# Computed minimum direct gap and electron affinity for films that contain hafnium

The table below lists the minimum direct gap and electron affinity of 7 films that contain hafnium, calculated with r2SCAN in VASP. The structures used here come from an earlier relaxation with PBEsol, a different method.

```
crystal          crystal structure                     film  minimum direct gap (eV)  electron affinity (eV)
HfO2(001)                 I4_1/amd                    5.2 Å                      4.6                     1.7
SrHfO3(100)                 I4/mcm                   11.4 Å                      4.5                     1.8
ZrHfO4(110)                 I4_1/a                    7.1 Å                      4.1                     2.0
HfTiO4(100)                   Pmma                    7.8 Å                      3.2                     4.3
HfPtSn2Te8(110)                  –  11 Å, Hf at the surface                      0.4                     4.7
Hf5S2O8(100)                     –   12 Å, S at the surface                      1.9                     4.9
HfSnS4(110)                   Imma                   10.2 Å                      1.4                     5.1
```

The largest minimum direct gap in the table belongs to HfO2(001) (4.6 eV), the smallest to HfPtSn2Te8(110) (0.4 eV). In most cases a crystal with a larger minimum direct gap than another has a smaller electron affinity. Not every pair follows this. For Hf5S2O8(100) and HfPtSn2Te8(110) the minimum direct gap is 1.9 eV and 0.4 eV, and the electron affinity is 4.9 eV and 4.7 eV, so Hf5S2O8(100) has the larger minimum direct gap but the larger electron affinity.